Crystals that contain molybdenum: calculated maximum zone-centre phonon frequency without LO shift and volume per atom

We calculated maximum zone-centre phonon frequency without LO shift and volume per atom for 15 crystals that contain molybdenum. The method was PET-OMat-S, and the program was UPET 0.3.1.

```
crystal    structure  max. phonon at Γ, no LO shift (cm⁻¹)  volume per atom (Å³)
Mo2SiGe3        Amm2                                313.21                 14.90
WMo2       CdI2 type                                232.62                 15.92
TaW2Mo         F-43m                                221.19                 16.47
AlWMo2N4          Cm                                817.59                 12.31
NbMoN2           P-6                                654.60                 11.26
NiMoPb2O6      Fm-3m                                772.52                 12.82
TiPt4Mo        F-43m                                293.62                 16.56
W3MoSi8         P2/m                                428.64                 13.65
Mo3Si5Ge          Cm                                411.99                 13.85
RuMoN2         P-6m2                                628.65                 10.36
Ba2CoMoO6      Fm-3m                                709.74                 13.70
W3Mo2N5         Amm2                                571.78                 10.28
NiPtMo          Imm2                                213.64                 13.91
MoN        NiAs type                                551.79                 10.04
NiRuWMo         Pmm2                                221.86                 14.15
```

TiPt4Mo has the largest volume per atom in the table, at 16.56 Å³. MoN has the smallest, at 10.04 Å³. Where the maximum zone-centre phonon frequency without LO shift is higher, the volume per atom is usually smaller. The tendency does not hold for NiMoPb2O6 and MoN. NiMoPb2O6 has a higher maximum zone-centre phonon frequency without LO shift (772.52 cm⁻¹ vs. 551.79 cm⁻¹). Its volume per atom is nonetheless larger (12.82 Å³ vs. 10.04 Å³). The mean volume per atom is 10.85 Å³ among the 5 crystals that contain nitrogen. It is 14.59 Å³ among the others.